## A table of formation energy and mean nearest-neighbour distance for crystals of three elements

What follows is a table of 11 crystals of three elements together with their formation energy and mean nearest-neighbour distance. The values are not measured but calculated, using PW91 as implemented in Quantum ESPRESSO.

\begin{tabular}{lrrr}
\hline
crystal & structure & formation energy (eV/atom) & mean nearest-neighbour distance (Å) \\
\hline
GaInSb2 & P3m1 & -0.1161 & 2.740 \\
ZrTaC2 & P-6m2 & -0.6897 & 2.270 \\
HfMoN & P3m1 & -0.8070 & 2.167 \\
Ti4C3N & Pm-3m & -1.1717 & 2.154 \\
Hf4C3N & Pm-3m & -1.2692 & 2.312 \\
TaNbMo & P3m1 & -0.0828 & 2.782 \\
Zr4C3N & Pm-3m & -1.2050 & 2.340 \\
ZnAg2Ge & Heusler & 0.1455 & 2.837 \\
TiNbSi2 & Pmmm & -0.4185 & 2.601 \\
Zr4CN3 & Pm-3m & -1.6228 & 2.312 \\
LiHg2Si2 & P4/mbm & 0.2074 & 2.601 \\
\hline
\end{tabular}

A tendency can be seen between the two properties, in that a larger mean nearest-neighbour distance usually comes with a higher formation energy. The tendency does not hold everywhere. Compared with ZrTaC2, Zr4C3N has the larger mean nearest-neighbour distance (2.340 Å against 2.270 Å) but a formation energy that is lower, -1.2050 eV/atom against -0.6897 eV/atom.